Listed here are 9 crystals that contain oxygen, each with its band gap, effective electron mass, formation energy and volume per atom as calculated in SIESTA at the LDA level.

| crystal | band gap (eV) | electron mass (mₑ) | formation energy (eV/atom) | volume per atom (Å³) |
|---|---|---|---|---|
| Ba3Y2O5F2 (I4/mmm) | 3.64 | 0.47 | -3.77 | 17.3 |
| Sr3Ga2Cl2O5 (I4/mmm) | 1.99 | 0.35 | -2.85 | 14.6 |
| K8Si3SnO12 (Pm) | 3.18 | 0.53 | -2.41 | 14.1 |
| WPbO4 (Pnna) | 1.97 | 1.94 | -2.33 | 13.4 |
| ZrSnPb2O6 (P4/mmm) | 2.28 | 0.28 | -2.23 | 13.7 |
| BaSb2O6 (P-31m) | 2.72 | 0.41 | -2.09 | 15.6 |
| AuW2SbO8 (P2) | 1.11 | 1.57 | -1.98 | 12.7 |
| ZnGeSn2O6 (R3) | 0.82 | 1.46 | -1.67 | 11.9 |
| Sb2CO5 (Imm2) | 0.96 | 0.54 | -1.39 | 12.5 |

On the whole, the band gap follows the volume per atom: where the volume per atom is larger, the band gap tends to be larger too. The tendency does not hold for Sr3Ga2Cl2O5 and K8Si3SnO12. Although the volume per atom of Sr3Ga2Cl2O5 is larger (14.6 Å³ against 14.1 Å³), its band gap is smaller than that of K8Si3SnO12 (1.99 eV against 3.18 eV). Ba3Y2O5F2 shows the largest band gap in this set, 3.64 eV, and ZnGeSn2O6 the smallest, 0.82 eV.